# Mean nearest-neighbour distance and surface energy of films with (110) faces

The table holds calculated mean nearest-neighbour distance and surface energy for 8 films with (110) faces. The method was PBE, and the program was GPAW 26.7.0.

```
crystal       crystal structure    film  mean nearest-neighbour distance (Å)  surface energy (J/m²)
PtF4(110)                  Fdd2  10.1 Å                               1.9236                    0.6
CrS2(110)                 I-42d   7.2 Å                               2.2074                    0.0
CuCl(110)           zinc blende   3.8 Å                               2.2513                    0.0
AlP(110)            zinc blende  13.6 Å                               2.3634                    0.9
MgSiAs2(110)              I-42d   8.4 Å                               2.4074                    0.6
Fe2NiCu(110)             P4/mmm   7.1 Å                               2.4651                    2.0
GaCuTe2(110)              I-42d   6.5 Å                               2.5669                    0.3
K(110)                      bcc  11.1 Å                               4.5415                    0.1
```

In this table, knowing the surface energy does not tell us much about the mean nearest-neighbour distance.